# Crystals that contain cadmium and their calculated formation energy and minimum direct gap

For 10 crystals that contain cadmium, the formation energy and minimum direct gap were obtained from rev-vdW-DF2 calculations in Quantum ESPRESSO and are collected in the following table. No calculation is involved in the mean atomic mass, which is fixed by the formula of each compound.

```
crystal	formation energy (eV/atom)	mean atomic mass (u)	minimum direct gap (eV)
HfCdCl6 (R-3m)	-1.63	63	3.7
CdPb2Cl6 (P3m1)	-1.24	82	2.7
Mg5CdS6 (Cmm2)	-1.11	36	0.5
CdGe2Cl6 (P-3m1)	-1.03	52	2.7
CdPbI4 (P2/m)	-0.87	138	2.4
CdGe2I6 (P-3m1)	-0.70	113	2.1
CdPb5S6 (Cmm2)	-0.53	112	0.6
Cd2Bi2Se5 (P-3m1)	-0.44	115	0.3
CdPbTe2 (Cm)	-0.23	144	1.0
CdSe4S (Pmn2_1)	0.01	77	0.5
```

Among the crystals considered, HfCdCl6 has the largest minimum direct gap, at 3.7 eV, while the smallest minimum direct gap, 0.3 eV, is obtained for Cd2Bi2Se5. On the whole, crystals with a higher formation energy are found to have a smaller minimum direct gap.

Contrary to this tendency, CdGe2I6 has a higher formation energy than Mg5CdS6 (-0.70 eV/atom against -1.11 eV/atom), while its minimum direct gap is larger (2.1 eV against 0.5 eV). When the crystals are grouped, the 3 that contain chlorine show a mean minimum direct gap of 3.0 eV, while the remainder show 1.1 eV.